**Calculated volume per atom and elastic constant C44 for crystals of three elements**

Using UPET 0.3.1 with PET-OMat-S, volume per atom and elastic constant C44 were calculated for 11 crystals of three elements. The table gives the results.

| crystal | structure | volume per atom (Å³) | C44 (GPa) |
|---|---|---|---|
| TiNb2N3 | P4/mmm | 10.632 | 56.5 |
| PdPt2Sn6 | P-3m1 | 23.428 | 3.8 |
| MgCu4O5 | I-4m2 | 11.699 | 38.4 |
| LuNbMo4 | F-43m | 18.151 | 55.0 |
| Co6SiGe | P4/mmm | 10.976 | 106.5 |
| Sc2AlN3 | P-3m1 | 10.501 | 128.7 |
| HfCoF6 | Fm-3m | 16.616 | 16.5 |
| FeCo4Ni3 | P3m1 | 10.795 | 70.0 |
| In4NiAg | P4/mmm | 22.493 | 27.4 |
| InCu2Ag | F-43m | 15.931 | 39.4 |
| CuAg3Sn4 | P-3m1 | 23.009 | 22.5 |

The volume per atom ranges from 10.501 Å³ for Sc2AlN3 to 23.428 Å³ for PdPt2Sn6. A larger volume per atom tends to come with a lower elastic constant C44 in this set. Not every pair fits. LuNbMo4 has 18.151 Å³ for the volume per atom and MgCu4O5 has 11.699 Å³, but the elastic constant C44 of LuNbMo4 (55.0 GPa) is higher than that of MgCu4O5 (38.4 GPa).